For this exercise we took 16 crystals that contain zirconium and calculated their Poisson's ratio, density, elastic constant C44 and volume per atom with MACE-MPA-0, using MACE 0.3.16. The results are in the table.

```json
[
  {"crystal": "ZrHfTaN3", "structure": "P-3m1", "Poisson's ratio": 0.3443, "density (g/cm³)": 11.8, "C44 (GPa)": 136, "volume per atom (Å³)": 11.6},
  {"crystal": "ZrHfCN", "structure": "P4/mmm", "Poisson's ratio": 0.2272, "density (g/cm³)": 10.0, "C44 (GPa)": 165, "volume per atom (Å³)": 12.2},
  {"crystal": "ZrTaNb2N4", "structure": "P3m1", "Poisson's ratio": 0.2773, "density (g/cm³)": 9.6, "C44 (GPa)": 157, "volume per atom (Å³)": 11.1},
  {"crystal": "ZrWSiC", "structure": "R3m", "Poisson's ratio": 0.3029, "density (g/cm³)": 9.2, "C44 (GPa)": 60, "volume per atom (Å³)": 14.2},
  {"crystal": "ZrTaSiN", "structure": "R3m", "Poisson's ratio": 0.3550, "density (g/cm³)": 8.9, "C44 (GPa)": 63, "volume per atom (Å³)": 14.7},
  {"crystal": "Zr4HfN5", "structure": "I4/m", "Poisson's ratio": 0.2849, "density (g/cm³)": 8.4, "C44 (GPa)": 103, "volume per atom (Å³)": 12.1},
  {"crystal": "Zr3HfV2N6", "structure": "P-3m1", "Poisson's ratio": 0.2934, "density (g/cm³)": 7.8, "C44 (GPa)": 80, "volume per atom (Å³)": 11.3},
  {"crystal": "Zr3HfO8", "structure": "R-3m", "Poisson's ratio": 0.3352, "density (g/cm³)": 7.1, "C44 (GPa)": 159, "volume per atom (Å³)": 11.3},
  {"crystal": "Zr4HfO10", "structure": "R-3m", "Poisson's ratio": 0.3365, "density (g/cm³)": 6.9, "C44 (GPa)": 157, "volume per atom (Å³)": 11.3},
  {"crystal": "ZrAlCu2", "structure": "Heusler", "Poisson's ratio": 0.3093, "density (g/cm³)": 6.7, "C44 (GPa)": 78, "volume per atom (Å³)": 15.2},
  {"crystal": "Ba2ZrNbO6", "structure": "P4/mmm", "Poisson's ratio": 0.2840, "density (g/cm³)": 6.2, "C44 (GPa)": 64, "volume per atom (Å³)": 14.9},
  {"crystal": "ZrNbSiC", "structure": "R3m", "Poisson's ratio": 0.3175, "density (g/cm³)": 6.1, "C44 (GPa)": 64, "volume per atom (Å³)": 15.3},
  {"crystal": "ZrGeO4", "structure": "R-3m", "Poisson's ratio": 0.3487, "density (g/cm³)": 6.1, "C44 (GPa)": 167, "volume per atom (Å³)": 10.4},
  {"crystal": "SrCaZr2O6", "structure": "Fm-3m", "Poisson's ratio": 0.2746, "density (g/cm³)": 4.6, "C44 (GPa)": 66, "volume per atom (Å³)": 14.6},
  {"crystal": "ZrZnF6", "structure": "Fm-3m", "Poisson's ratio": 0.3334, "density (g/cm³)": 3.3, "C44 (GPa)": 17, "volume per atom (Å³)": 17.2},
  {"crystal": "ZrCoF6", "structure": "Fm-3m", "Poisson's ratio": 0.3549, "density (g/cm³)": 3.2, "C44 (GPa)": 14, "volume per atom (Å³)": 17.1}
]
```

We looked for a trend between the Poisson's ratio and the density and did not find one in this table.

Calculations like these did not tell us whether all of these crystals can actually be made. Some of them exist only on paper.